**Formation energy and net spin moment per atom of crystals of space group Pmn2_1**

The formation energy and net spin moment per atom of 16 crystals of space group Pmn2_1 were calculated with PBE, using VASP, and are given in the table.

```
crystal,formation energy (eV/atom),net moment per atom (μB)
VMnO4,-2.000,0.67
Ca2Fe7P4,-0.576,0.60
K6NaCrAs4,-0.329,0.08
La2Ni7As4,-0.665,0.00
MnCu2GeS4,-0.406,0.62
Rb7VAs4,-0.362,0.00
Fe3O2F4,-1.691,1.56
TiTaO4,-2.857,0.08
MnCdTe2,-0.271,1.25
CrCoP,-0.586,0.00
VWO4,-2.149,0.29
K7MnAs4,-0.321,0.17
Rb6KMnAs4,-0.272,0.17
Cs7CrAs4,-0.296,0.00
MnCoAs2,-0.266,0.31
FeAuSi2,-0.099,0.24
```

Formation energy is almost the same for MnCdTe2 and MnCoAs2, -0.271 eV/atom and -0.266 eV/atom, while net spin moment per atom differs clearly: 1.25 μB against 0.31 μB. Sorting by formation energy gives no clear trend in net spin moment per atom. The 3 crystals that contain iron have a mean net spin moment per atom of 0.80 μB, the rest 0.28 μB.